The table lists 13 crystals that contain silicon. For each, it gives the density, formation energy and mean nearest-neighbour distance. The values were calculated with PBE in VASP 6.6.1.

| crystal | density (g/cm³) | formation energy (eV/atom) | mean nearest-neighbour distance (Å) |
|---|---|---|---|
| ZnW6SiSe6 (P-6) | 10.1 | -0.0025 | 2.68 |
| Pt2IrMo3Si3 (P3m1) | 10.4 | -0.1752 | 2.50 |
| HfTiW2Si4 (Pmm2) | 9.3 | -0.2414 | 2.59 |
| NiPtRu2Si8 (R3m) | 6.3 | -0.3418 | 2.41 |
| Ru2SiGe (Pmn2_1) | 8.8 | -0.3691 | 2.48 |
| ZnSi2GeN4 (I-4) | 4.5 | -0.4178 | 1.87 |
| CoPt3Si8 (Cmmm) | 7.8 | -0.4520 | 2.40 |
| SiCO4 (P4/nbm) | 4.2 | -0.8992 | 1.53 |
| ZrSiN2O (P2_1) | 3.4 | -1.7722 | 1.76 |
| Si2GeO6 (C2/c) | 3.7 | -2.3253 | 1.66 |
| Al2GaInSiO8 (Cm) | 4.7 | -2.3259 | 1.85 |
| Zr2SiGeO8 (R3m) | 2.3 | -2.7388 | 1.74 |
| YAlSi2O7 (C2/m) | 3.8 | -3.0482 | 1.71 |

The largest mean nearest-neighbour distance belonged to ZnW6SiSe6. It came to 2.68 Å. The smallest belonged to SiCO4, at 1.53 Å. A higher density generally went with a larger mean nearest-neighbour distance. This was a tendency, not a strict rule. Compare SiCO4 with ZrSiN2O. The density of SiCO4 was 4.2 g/cm³, that of ZrSiN2O was 3.4 g/cm³. The mean nearest-neighbour distance came to 1.53 Å and 1.76 Å. So the mean nearest-neighbour distance of SiCO4 was smaller, against the tendency.